## Computed distance to the site's neighbours, substitution energy, change in volume per atom and density of states near the Fermi level in a set of indium-doped crystals

The following values of distance to the site's neighbours, substitution energy, change in volume per atom and density of states near the Fermi level were obtained by calculation for 9 indium-doped crystals. All calculations used PBEsol as implemented in GPAW.

| crystal | crystal structure | defect | mean distance to neighbours (Å) | substitution energy (eV) | change in volume (%) | DOS within 0.4 eV of the Fermi level (states/eV per atom) |
|---|---|---|---|---|---|---|
| SnGeSiC | R3m | In-doped, cell of 28 atoms | 2.1846 | 1.526 | 1.81 | 0.13 |
| Al5CuW2 | P4/mmm | In-doped, cell of 32 atoms | 2.8019 | 1.223 | 1.28 | 0.17 |
| SrAl2Si2 | P-3m1 | In-doped, cell of 30 atoms | 2.7035 | 1.022 | 1.85 | 0.22 |
| Si7Sn | P3m1 | In-doped, cell of 32 atoms | 2.5230 | 0.885 | 1.65 | 0.12 |
| Al7Cu | C2/m | In-doped, cell of 24 atoms | 2.8849 | 0.747 | 2.33 | 0.38 |
| Ba3SrSi8 | C2/m | In-doped, cell of 36 atoms | 2.5651 | 0.286 | 1.57 | 0.35 |
| MgAl2 | I4_1/amd | In-doped, +1.5% biaxial strain in the (001) plane, cell of 24 atoms | 2.8264 | 0.285 | 1.43 | 0.41 |
| Li5AlAgSn | R3m | In-doped, cell of 32 atoms | 3.0431 | −0.106 | 1.63 | 0.30 |
| GeSn2C | R3m | In-doped, cell of 28 atoms | 2.3599 | −0.442 | −0.75 | 0.18 |

- Of all entries, In-doped MgAl2 has the highest density of states near the Fermi level (0.41 states/eV per atom) and In-doped Si7Sn the lowest (0.12 states/eV per atom).
- A higher density of states near the Fermi level mostly goes together with a larger distance to the site's neighbours in this table.
- Compared with In-doped Al5CuW2, In-doped Ba3SrSi8 has a higher density of states near the Fermi level, 0.35 states/eV per atom against 0.17 states/eV per atom. Its distance to the site's neighbours, however, is smaller: 2.5651 Å against 2.8019 Å.
- For the 4 entries that contain tin, the mean density of states near the Fermi level comes to 0.18 states/eV per atom. The rest of the table averages 0.31 states/eV per atom.